Calculated elastic constant C44, lattice parameter c and minimum direct gap of crystals of space group P-42m

For 6 crystals of space group P-42m, the elastic constant C44, lattice parameter c and minimum direct gap were calculated with r2SCAN, using the unnamed code, and are summarised in the table.

\begin{tabular}{lrrr}
\hline
crystal & C44 (GPa) & c (Å) & minimum direct gap (eV) \\
\hline
CaAl2Te4 & 0.1 & 7.22 & 1.9 \\
Al2CdTe4 & 20.5 & 6.39 & 2.0 \\
Al2HgTe4 & 20.3 & 6.39 & 1.2 \\
ZnAl2Te4 & 29.5 & 6.10 & 2.0 \\
ScAlIn2N4 & 91.6 & 4.74 & 2.0 \\
ScAlGa2N4 & 114.2 & 4.52 & 3.4 \\
\hline
\end{tabular}

A higher elastic constant C44 mostly goes with a smaller lattice parameter c. Values of the elastic constant C44 range from 0.1 GPa for CaAl2Te4 to 114.2 GPa for ScAlGa2N4.